We compute the mean nearest-neighbour distance and band gap of 21 crystals that contain aluminium with PW91, using SIESTA 5.4.2, and collect the results in the table below. As is common for PW91, the calculated band gaps tend to be smaller than the measured values. These calculations do not show whether all of these crystals can be made, and some of them exist only on paper.

| crystal | mean nearest-neighbour distance (Å) | band gap (eV) |
|---|---|---|
| Al3In2Sb4P (R3m) | 2.653 | 0.00 |
| TiAl4Mo (Amm2) | 2.689 | 0.00 |
| Al2NiRh (C2/m) | 2.530 | 0.00 |
| Al3Pd2 (P-3m1) | 2.559 | 0.00 |
| AlInP2 (P-4m2) | 2.453 | 1.63 |
| Al2NiRu (P4/mmm) | 2.560 | 0.00 |
| AlAgTe2 (I-42d) | 2.708 | 1.13 |
| AlGa3O6 (R3) | 1.930 | 2.89 |
| Al2Cu (I4/mcm) | 2.543 | 0.00 |
| BaHfAl2O6 (P4/mmm) | 2.016 | 2.01 |
| Al2CuAg (Imm2) | 2.667 | 0.00 |
| AlGaO3 (Cm) | 1.848 | 2.78 |
| Al4Ni3Cu2Pt (P3m1) | 2.415 | 0.00 |
| AlRh (CsCl type) | 2.608 | 0.00 |
| Al2GaInO6 (Cm) | 1.876 | 2.24 |
| Ti4AlCN4 (R3m) | 2.115 | 0.00 |
| AlIn2SbAs2 (I-4m2) | 2.642 | 0.00 |
| VAl3 (I4/mmm) | 2.671 | 0.00 |
| TiTaAl4 (Amm2) | 2.738 | 0.00 |
| CaLiAlF6 (P312) | 1.910 | 7.65 |
| AlBiO3 (R3c) | 2.005 | 2.63 |

The table spans mean nearest-neighbour distance values between 1.848 Å, for AlGaO3, and 2.738 Å, for TiTaAl4. A larger band gap mostly goes with a smaller mean nearest-neighbour distance in this set. Compared with Al2NiRh, AlAgTe2 has a larger band gap (1.13 eV against 0.00 eV), yet a larger mean nearest-neighbour distance (2.708 Å against 2.530 Å), contrary to the trend.